We calculate the formation energy and Fermi velocity of 11 crystals that contain lead with PBEsol in VASP 6.6.1, and the table below gives the results.

| crystal | structure | formation energy (eV/atom) | mean Fermi velocity (×10⁵ m/s) |
|---|---|---|---|
| YCdPb | half-Heusler | -0.177 | 5.24 |
| Li2AgPb | F-43m | -0.293 | 10.17 |
| SnPbSbCl | Amm2 | -0.262 | 7.04 |
| CdFeNiPb | P4mm | 0.383 | 2.73 |
| NaPb | P4/mmm | -0.141 | 10.66 |
| Pb2NCl | P-4m2 | 0.054 | 3.48 |
| RuPbAs2 | R3m | 0.271 | 3.89 |
| YPb2 | P6/mmm | -0.260 | 6.09 |
| Na2LiPb | F-43m | -0.169 | 5.46 |
| Re2Pb | I4/mmm | 0.603 | 4.54 |
| NbPb2B | R3m | 0.307 | 4.78 |

Sorting the rows by formation energy shows that the Fermi velocity mostly drops along the way, so a higher formation energy tends to mean a lower Fermi velocity. NaPb and YPb2 go against this tendency: NaPb has the higher formation energy (-0.141 eV/atom against -0.260 eV/atom), yet its Fermi velocity is higher, 10.66 ×10⁵ m/s against 6.09 ×10⁵ m/s. Of all entries, NaPb shows the highest Fermi velocity (10.66 ×10⁵ m/s) and CdFeNiPb the lowest Fermi velocity (2.73 ×10⁵ m/s).